### Table of effective electron mass, formation energy and minimum direct gap: crystals of four elements

Here we compare 16 crystals of four elements by their effective electron mass, formation energy and minimum direct gap. The values are not measured but calculated, with r2SCAN in VASP. Unlike the other columns, the mean atomic mass was not calculated but taken from the formula.

| crystal | structure | electron mass (mₑ) | formation energy (eV/atom) | mean atomic mass (u) | minimum direct gap (eV) |
|---|---|---|---|---|---|
| Sr2HfTiO6 | Amm2 | 1.91 | -3.60 | 49.76 | 3.329 |
| Zr2HfSiO8 | Amm2 | 0.86 | -3.37 | 43.08 | 4.203 |
| BaSc2TiO6 | R32 | 1.13 | -3.35 | 37.11 | 2.522 |
| ZrHfSi2O8 | Pm | 2.09 | -3.28 | 37.82 | 4.855 |
| Sr3Zr2SnO9 | P4/mmm | 0.44 | -3.23 | 47.20 | 4.036 |
| HfZn2SiO6 | P2_1/c | 0.36 | -2.61 | 43.33 | 4.085 |
| V2AlGaO8 | P-1 | 2.62 | -2.59 | 27.22 | 2.229 |
| HfZn2SnO6 | R3 | 0.31 | -2.37 | 52.40 | 3.377 |
| SnPbBr2F2 | P4mm | 0.42 | -1.79 | 87.29 | 2.658 |
| Y2ScInN4 | R3m | 0.40 | -1.52 | 49.20 | 1.892 |
| Sc2AlGaS6 | Cm | 0.43 | -1.51 | 37.90 | 1.140 |
| Sc2Al2InN5 | Immm | 0.70 | -1.29 | 32.87 | 2.029 |
| Zn4CdSe2S3 | R3m | 0.16 | -0.87 | 62.81 | 1.782 |
| ZnAl2SnN4 | Pm | 0.20 | -0.82 | 36.76 | 1.239 |
| Zn3Cd3TeS5 | P3m1 | 0.16 | -0.78 | 68.44 | 0.678 |
| Zn4Cd2Te3S3 | Cm | 0.14 | -0.67 | 80.44 | 1.000 |

Looking down the column for minimum direct gap, we find the largest value for ZrHfSi2O8 (4.855 eV) and the smallest for Zn3Cd3TeS5 (0.678 eV). By and large, the minimum direct gap falls as the formation energy rises in this table, so that a higher formation energy usually means a smaller minimum direct gap.

Compare ZrHfSi2O8 with Sr2HfTiO6. The formation energy of ZrHfSi2O8 is -3.28 eV/atom, that of Sr2HfTiO6 -3.60 eV/atom, and yet the minimum direct gap of ZrHfSi2O8 (4.855 eV) is larger than that of Sr2HfTiO6 (3.329 eV). HfZn2SiO6 and BaSc2TiO6 also run against the tendency. Although the formation energy of HfZn2SiO6 is higher (-2.61 eV/atom, compared with -3.35 eV/atom for BaSc2TiO6), its minimum direct gap is larger, at 4.085 eV as opposed to 2.522 eV. If we separate the 3 crystals that contain silicon from the rest, we find a mean minimum direct gap of 4.381 eV for them and of 2.147 eV for the others. With a formation energy of -2.61 eV/atom, HfZn2SiO6 is very close to V2AlGaO8, at -2.59 eV/atom. The minimum direct gap is another matter: 4.085 eV for HfZn2SiO6, 2.229 eV for V2AlGaO8.